# Density, formation energy and shear modulus of crystals of space group Cmmm that contain tungsten

The density, formation energy and shear modulus listed here for 9 crystals of space group Cmmm that contain tungsten are calculated values (PBEsol, the unnamed code). The mean atomic mass is not a calculated result but follows from the formula.

| crystal | density (g/cm³) | mean atomic mass (u) | formation energy (eV/atom) | shear modulus (GPa) |
|---|---|---|---|---|
| Ti6CoNi2W3 | 9.819 | 84.6 | -0.2139 | 63.7 |
| LuWO4 | 9.411 | 70.5 | -2.6469 | 75.8 |
| IrWO4 | 11.167 | 73.3 | -1.4337 | 93.6 |
| TiTa4Al18W | 6.468 | 60.0 | -0.3105 | 107.9 |
| NbWMo2 | 12.244 | 117.2 | -0.0603 | 117.3 |
| NbW5 | 17.575 | 168.7 | -0.0319 | 138.0 |
| WMoSi2Ge2 | 9.447 | 80.2 | -0.3045 | 173.3 |
| WMoSi4 | 8.149 | 65.4 | -0.5286 | 195.6 |
| W4C3 | 16.517 | 110.2 | 0.0108 | 210.3 |

Crystals with a higher formation energy tend to have a higher mean atomic mass. The tendency fails for TiTa4Al18W compared with LuWO4. Its formation energy is higher (-0.3105 eV/atom against -2.6469 eV/atom), but its mean atomic mass is lower (60.0 u against 70.5 u). Of all entries, W4C3 reaches the highest formation energy, 0.0108 eV/atom, while LuWO4 has the lowest formation energy, -2.6469 eV/atom.